# Films that contain selenium: band gap and ionisation energy

The table lists the band gap and ionisation energy of 7 films that contain selenium, calculated with RPBE in GPAW. The geometries come from an earlier relaxation with another method, r2SCAN.

| crystal | crystal structure | film | band gap (eV) | ionisation energy (eV) |
|---|---|---|---|---|
| Hg2TeSe(11-20) | R3m | 6.9 Å | 0.8 | 4.9 |
| ZnHgSe2(11-20) | P3m1 | 8.3 Å | 1.3 | 5.5 |
| HfTiSe4(010) | P2_1/m | 7.7 Å | 0.8 | 5.8 |
| SnPb2Se3(100) | Immm | 8.5 Å | 1.0 | 4.2 |
| Li2Se(110) | antifluorite | 4.3 Å | 3.8 | 4.8 |
| PbSe(110) | rock salt | 13.2 Å | 1.0 | 4.5 |
| HfSe2(001) | P2_1/c | 6.6 Å | 1.5 | 6.0 |

Of these, HfSe2(001) has the highest ionisation energy (6.0 eV) and SnPb2Se3(100) the lowest ionisation energy (4.2 eV). The band gap gives no clear guide to the ionisation energy here.